Crystals that contain vanadium: mean nearest-neighbour distance and formation energy

The table lists the mean nearest-neighbour distance and formation energy of 9 crystals that contain vanadium, calculated with PBEsol in the unnamed code.

```
crystal    structure  mean nearest-neighbour distance (Å)  formation energy (eV/atom)
Ta5V2SiC6        R3m                                2.183                     -0.5871
V8Co3Ni        Pm-3m                                2.372                      0.4037
Lu2VBiO8         I-4                                1.936                     -2.5046
TiTaV2Ge2       P4mm                                2.559                     -0.5396
TiVSiC           R3m                                2.179                     -0.6443
VCu3            Pmmn                                2.494                      0.1378
TaVO5           I4mm                                1.796                     -2.4210
La2VFeS6       Fm-3m                                2.441                     -1.2720
V3Co           Pm-3n                                2.363                     -0.2289
```

TiTaV2Ge2 has the largest mean nearest-neighbour distance in the table (2.559 Å), and TaVO5 has the smallest mean nearest-neighbour distance (1.796 Å). In most cases, the mean nearest-neighbour distance is larger where the formation energy is higher. Compare V8Co3Ni and TiTaV2Ge2: formation energy 0.4037 eV/atom against -0.5396 eV/atom, mean nearest-neighbour distance 2.372 Å against 2.559 Å. Despite the higher formation energy, V8Co3Ni has the smaller mean nearest-neighbour distance.